This table contains 16 crystals that contain iron with their minimum optical phonon frequency and shear modulus, calculated with EAM in LAMMPS.

| crystal | min. optical phonon at Γ (cm⁻¹) | shear modulus (GPa) |
|---|---|---|
| Fe2Co3Cu3 (P-4m2) | 134 | 49.84 |
| Fe2Ni5Pt (P4/mmm) | 113 | 63.68 |
| FeNiPt (Imm2) | 110 | 48.59 |
| Fe6CoPd (Amm2) | 101 | 73.10 |
| Fe4Ni3 (C2/m) | 96 | 80.58 |
| Fe2Ni3Pt3 (P4mm) | 93 | 52.99 |
| Fe8W3Mo (P3m1) | 91 | 97.95 |
| Fe5Co4Ni (P4/mmm) | 88 | 62.73 |
| FeCoNiPd (P2/m) | 86 | 51.92 |
| Fe6Co2Ni3Pt (Pm) | 86 | 43.09 |
| Fe2Ni9Pd (Cmmm) | 81 | 68.32 |
| Fe3Co (Pmma) | 73 | 74.36 |
| Fe2CoNi2 (R-3m) | 70 | 54.40 |
| Fe2Co2Pt (R3m) | 52 | 44.88 |
| Fe5Co6CuPt2 (P4mm) | 50 | 70.44 |
| Fe9Ni (P-6m2) | 30 | 28.51 |

The values of minimum optical phonon frequency give no clear indication of shear modulus here. Of all entries, Fe2Co3Cu3 has the highest minimum optical phonon frequency, at 134 cm⁻¹, and Fe9Ni the lowest, at 30 cm⁻¹.